Computed Poisson's ratio and elastic constant C12 of crystals of three elements

The following Poisson's ratio and elastic constant C12 values were obtained from MACE 0.3.16 calculations with MACE-MPA-0. The set comprised 10 crystals of three elements. The mean atomic mass listed was obtained from the formula of each crystal.

```
crystal,structure,Poisson's ratio,C12 (GPa),mean atomic mass (u)
TiSiO4,F-43m,0.38,94.16,23
Fe12PdPt3,I4/mmm,0.37,75.03,85
Ni3PdSi4,R3,0.37,134.33,49
Sn2PbO4,P4_2/mbc,0.35,39.48,73
InTlP2,R3m,0.35,49.20,95
Ni2SeS,R-3m,0.34,84.88,57
GdGaO3,cubic perovskite,0.30,123.31,55
MgAl2N2,R-3m,0.30,87.68,21
Ga3SbAs2,P3m1,0.28,32.82,80
Ti6SiGe2,P-62m,0.28,110.30,51
```

Ni3PdSi4 came out with the highest elastic constant C12, 134.33 GPa. At the other end, Ga3SbAs2 gave 32.82 GPa. Crystals with a higher mean atomic mass generally had a lower elastic constant C12. The trend did not hold for GdGaO3 compared with MgAl2N2. Although GdGaO3 had the higher mean atomic mass (55 u versus 21 u), its elastic constant C12 (123.31 GPa) was higher than that of MgAl2N2 (87.68 GPa). The tendency likewise did not hold for Fe12PdPt3 and Sn2PbO4. The mean atomic mass of Fe12PdPt3 was higher at 85 u, compared with 73 u for Sn2PbO4, while its elastic constant C12 was higher, at 75.03 GPa compared with 39.48 GPa. A mean elastic constant C12 of 112.93 GPa was found for the 3 crystals that contain silicon, compared with 70.34 GPa for the remainder.